For 7 crystals of space group Cc, the table gives formation energy and minimum direct gap. The values come from HSE06 calculations run in VASP. The column of mean atomic mass is taken from the formulas alone.

```
crystal      mean atomic mass (u)  formation energy (eV/atom)  minimum direct gap (eV)
SiGeN2O                        29                     -1.2266                     5.59
Mg2CdSe3                       66                     -1.1954                     2.85
In2S3                          65                     -0.6498                     2.73
Ga2Se3                         75                     -0.7034                     2.12
MgAg2SnTe3S                    97                     -0.4664                     0.86
CdAg2SnTe3S                   108                     -0.3355                     0.62
Ag2HgSnTe3S                   119                     -0.2456                     0.34
```

On the whole, minimum direct gap runs against mean atomic mass: where the mean atomic mass is higher, the minimum direct gap tends to be smaller. The trend does not hold for Mg2CdSe3 and In2S3. Although the mean atomic mass of Mg2CdSe3 is higher (66 u versus 65 u), its minimum direct gap is larger (2.85 eV versus 2.73 eV). A mean minimum direct gap of 0.61 eV holds for the 3 crystals that contain tellurium, against 3.32 eV for the rest.